Listed below are 18 crystals of three elements together with their mean nearest-neighbour distance and density of states near the Fermi level. These values were obtained from WC calculations in GPAW.

| crystal | structure | mean nearest-neighbour distance (Å) | DOS within 0.2 eV of the Fermi level (states/eV per atom) |
|---|---|---|---|
| InAu2Pd | P3m1 | 2.7757 | 0.362 |
| Hg2SnS3 | P-3m1 | 2.7598 | 0.203 |
| Ta2CrSi6 | C222 | 2.5073 | 0.400 |
| LaNi2Ge2 | I4/mmm | 2.5381 | 0.787 |
| LiSc2Co | Heusler | 2.7543 | 0.657 |
| LiMg2Pd | Heusler | 2.7878 | 0.400 |
| AlNiCu2 | F-43m | 2.4778 | 0.399 |
| LaPd2Ge2 | I4/mmm | 2.6764 | 0.560 |
| FeNiAu2 | P4/mmm | 2.6781 | 0.718 |
| TaMoC2 | P4/mmm | 2.1971 | 0.455 |
| LiZn2Rh | Heusler | 2.5806 | 0.314 |
| LiAl2Cu | Heusler | 2.6030 | 0.224 |
| Lu3InC | Pm-3m | 2.5533 | 0.133 |
| VAlFe2 | Heusler | 2.4529 | 0.111 |
| BaPbBi2 | P4/mmm | 3.5687 | 0.668 |
| V2RuMo | Heusler | 2.6057 | 0.540 |
| Al3CuRu2 | P4/mmm | 2.5496 | 0.376 |
| YNi2Ge2 | I4/mmm | 2.4849 | 0.651 |

- The mean nearest-neighbour distance ranges from 2.1971 Å for TaMoC2 to 3.5687 Å for BaPbBi2.
- From these data, no systematic connection between mean nearest-neighbour distance and density of states near the Fermi level can be identified.
- For VAlFe2 and YNi2Ge2, the mean nearest-neighbour distance differs only slightly (2.4529 Å against 2.4849 Å), whereas the density of states near the Fermi level differs markedly (0.111 states/eV per atom against 0.651 states/eV per atom).